### Fermi velocities across a set of crystals that contain antimony

Using Quantum ESPRESSO 7.5 at the WC level, we computed the Fermi velocities of 6 crystals that contain antimony. The table collects these results. Keep in mind that the geometries come from a PBE relaxation carried out beforehand. No calculation is behind the mean atomic mass. The formula of each crystal determines it.

| crystal | mean atomic mass (u) | mean Fermi velocity (×10⁵ m/s) |
|---|---|---|
| CrSb (NiAs type) | 86.9 | 4.67 |
| BiSb (zinc blende) | 165.4 | 5.29 |
| BaHfBiSb (R3m) | 161.6 | 5.62 |
| InBSbAs (Pmm2) | 80.6 | 5.98 |
| BiSb (NiAs type) | 165.4 | 6.40 |
| PtSb (NiAs type) | 158.4 | 7.48 |

The Fermi velocity is highest for PtSb, at 7.48 ×10⁵ m/s, and lowest for CrSb, at 4.67 ×10⁵ m/s. We looked for a link between the Fermi velocity and the mean atomic mass in this table and found none that is clear.